Calculations with r2SCAN in the unnamed code were carried out for 10 point defects in crystals that contain germanium, and the resulting maximum shift of a host atom and outward shift of the neighbours are collected in the table.

| crystal | crystal structure | defect | max. shift of a host atom (Å) | mean outward shift of neighbours (Å) |
|---|---|---|---|---|
| Si5Ge3C2 | Cm | Ge vacancy (site 2 of 3), cell of 29 atoms | 0.528 | -0.302 |
| Si15Ge | Cm | Si vacancy (site 12 of 15), cell of 47 atoms | 0.451 | -0.197 |
| Si3Ge5Sn2 | Imm2 | Si vacancy (site 1 of 2), cell of 29 atoms | 0.407 | -0.352 |
| SiGe7Sn2 | Cm | Ge vacancy (site 7 of 7), cell of 29 atoms | 0.311 | -0.268 |
| IrGeP | Pmn2_1 | Ge-on-Ir antisite, cell of 24 atoms | 0.187 | 0.085 |
| Fe4Si3Ge | R3 | Fe-on-Si antisite, cell of 32 atoms | 0.154 | -0.004 |
| BeCdGe2As4 | I-4 | As-on-Cd antisite, cell of 32 atoms | 0.065 | 0.028 |
| Si2Ge3Sn | P3m1 | Si-on-Ge antisite (site 4 of 6), cell of 48 atoms | 0.046 | -0.033 |
| ThGeSe | I4/mmm | Ge-on-Se antisite, cell of 30 atoms | 0.043 | 0.022 |
| SiGe | wurtzite | Ge-on-Si antisite, cell of 36 atoms | 0.042 | 0.038 |

The smallest outward shift of the neighbours is obtained for the Si vacancy in Si3Ge5Sn2 (-0.352 Å) and the largest outward shift of the neighbours for the Ge-on-Ir antisite in IrGeP (0.085 Å). Where a crystal has a larger outward shift of the neighbours than another, its maximum shift of a host atom is in most cases smaller. An exception is found for the Ge-on-Ir antisite in IrGeP and the Si-on-Ge antisite in Si2Ge3Sn: the Ge-on-Ir antisite in IrGeP has the larger outward shift of the neighbours of the two (0.085 Å against -0.033 Å), yet its maximum shift of a host atom is larger (0.187 Å against 0.046 Å).